Below are the band gap, effective electron mass and transverse speed of sound of 13 crystals of space group R3m. All values come from calculations with PBEsol in VASP 6.6.1. Some of these crystals exist only on paper, and calculations like these do not tell whether all of them can be made.

```
crystal,band gap (eV),electron mass (mₑ),transverse speed of sound (km/s)
MgZnS2,2.37,0.194,2.799
Li2Ag2BrCl3,2.35,0.342,1.569
NaAgCl2,1.94,0.369,0.951
Li3NbTe3Se,1.47,1.316,1.024
NbCu3Se3S,1.35,1.080,2.195
AlGa4AsP4,1.21,0.373,3.495
Ge2SnN4,1.00,0.148,4.275
VAlC2,0.83,0.680,4.193
Ti2NiPtGe2,0.81,2.354,2.924
NaSbTeSe,0.78,0.144,1.936
Zn5Te4Se,0.68,0.096,2.081
Zn2HgS3,0.67,0.104,2.124
ZnCd3Te3S,0.60,0.066,1.704
```

The highest transverse speed of sound in the table belongs to Ge2SnN4 (4.275 km/s), the lowest to NaAgCl2 (0.951 km/s). The effective electron mass gives no clear indication of the transverse speed of sound here.